**Crystals of space group P-42m: mean nearest-neighbour distance, shear modulus and elastic constant C13**

All values in the table are calculated results: the mean nearest-neighbour distance, shear modulus and elastic constant C13 of 8 crystals of space group P-42m, obtained with LDA in CP2K 2026.2.

\begin{tabular}{lrrr}
\hline
crystal & mean nearest-neighbour distance (Å) & shear modulus (GPa) & C13 (GPa) \\
\hline
Al2HgTe4 & 2.655 & 18.2 & 26.6 \\
ZnAl2Te4 & 2.622 & 24.3 & 30.2 \\
Al4Bi2SbAs & 2.567 & 31.4 & 40.3 \\
In4SbAsP2 & 2.593 & 27.5 & 47.6 \\
Si5GeSn2 & 2.416 & 51.2 & 51.4 \\
Ga4SbAsP2 & 2.408 & 46.3 & 52.9 \\
Al4SbAsP2 & 2.419 & 42.4 & 55.3 \\
CaCdHg6S8 & 2.530 & 12.9 & 56.6 \\
\hline
\end{tabular}

Of all the crystals in the table, Al2HgTe4 has the largest mean nearest-neighbour distance (2.655 Å) and Ga4SbAsP2 the smallest (2.408 Å). When we compare the mean nearest-neighbour distance with the elastic constant C13, we see that a larger mean nearest-neighbour distance usually comes with a lower elastic constant C13.

This does not hold for CaCdHg6S8 and Si5GeSn2, though: the mean nearest-neighbour distance of CaCdHg6S8 is larger (2.530 Å compared with 2.416 Å), yet its elastic constant C13 is higher than that of Si5GeSn2 (56.6 GPa compared with 51.4 GPa). Along Al4SbAsP2 2.419 Å, Ga4SbAsP2 2.408 Å, In4SbAsP2 2.593 Å, where one element moves down its group of the periodic table, the mean nearest-neighbour distance changes direction rather than rising or falling throughout.